Below are calculated values of mean nearest-neighbour distance and surface energy for 11 films that contain phosphorus. The calculations used PBEsol in Quantum ESPRESSO.

\begin{tabular}{lrrrr}
\hline
crystal & crystal structure & film & mean nearest-neighbour distance (Å) & surface energy (J/m²) \\
\hline
In5As4P(11-20) & R3m & 6.4 Å & 2.60 & 0.60 \\
In5Sb3P2(100) & Imm2 & 4.4 Å & 2.58 & 0.41 \\
BaRu2P2(101) & I4/mmm & 3.8 Å & 2.47 & 1.58 \\
GaIn2P3(11-20) & P3m1 & 6.1 Å & 2.43 & 0.74 \\
GaIn3P4(11-20) & R3m & 4.1 Å & 2.41 & 0.56 \\
GaIn4P5(100) & Imm2 & 4.1 Å & 2.41 & 0.58 \\
Al2In3P5(100) & I-4m2 & 4.0 Å & 2.39 & 0.65 \\
NbMnP2(10-10) & P-3m1 & 5.6 Å & 2.36 & 1.77 \\
V2PC(11-20) & P6\_3/mmc & 7.6 Å & 2.07 & 2.91 \\
ZnPbPN(11-20) & P3m1 & 3.8 Å & 2.06 & 0.48 \\
Na3PN2O6(010) & Imm2 & 5.2 Å & 1.60 & 0.21 \\
\hline
\end{tabular}

- In5As4P(11-20) has the largest mean nearest-neighbour distance in the table, at 2.60 Å. Na3PN2O6(010) has the smallest, at 1.60 Å.
- These data show no clear trend of surface energy with mean nearest-neighbour distance.
- A similar mean nearest-neighbour distance does not mean a similar surface energy. Al2In3P5(100) has 2.39 Å and 0.65 J/m², while NbMnP2(10-10) has 2.36 Å and 1.77 J/m².